**Computed Debye temperatures of selected crystals that contain silicon**

For 10 crystals that contain silicon, we calculated the Debye temperatures with PET-OMat-S, using UPET 0.3.1, and collect the results in the following table. The column with the mean atomic mass contains no calculated values. These follow from the formula of each crystal.

<table>
<tr><th>crystal</th><th>structure</th><th>mean atomic mass (u)</th><th>elastic Debye temperature (K)</th></tr>
<tr><td>Si8GeSnC2</td><td>Cm</td><td>36.67</td><td>490</td></tr>
<tr><td>Zn4Ni5Si</td><td>P4/mmm</td><td>58.31</td><td>386</td></tr>
<tr><td>Al2Co4SiGe3</td><td>Cm</td><td>53.57</td><td>455</td></tr>
<tr><td>Li18Si3Sn5</td><td>P3m1</td><td>30.87</td><td>343</td></tr>
<tr><td>Pd4SiGe3</td><td>Pm</td><td>83.96</td><td>298</td></tr>
<tr><td>Pt4SiGe3</td><td>Pm</td><td>128.29</td><td>245</td></tr>
<tr><td>Si2Ge3Sn</td><td>Imm2</td><td>65.46</td><td>344</td></tr>
<tr><td>VNi2RuSi8</td><td>P4/mmm</td><td>41.17</td><td>503</td></tr>
<tr><td>Zr2SiGeS2</td><td>P-4m2</td><td>57.88</td><td>498</td></tr>
<tr><td>Ba2EuSi6</td><td>P-3m1</td><td>66.13</td><td>294</td></tr>
</table>

Among the crystals in the table, VNi2RuSi8 has the highest Debye temperature (503 K) and Pt4SiGe3 has the lowest Debye temperature (245 K). In most cases, a higher mean atomic mass goes together with a lower Debye temperature. A comparison of Zr2SiGeS2 with Li18Si3Sn5 runs against this tendency: Zr2SiGeS2 has a higher mean atomic mass (57.88 u against 30.87 u), and yet its Debye temperature, 498 K, is higher than the 343 K of Li18Si3Sn5.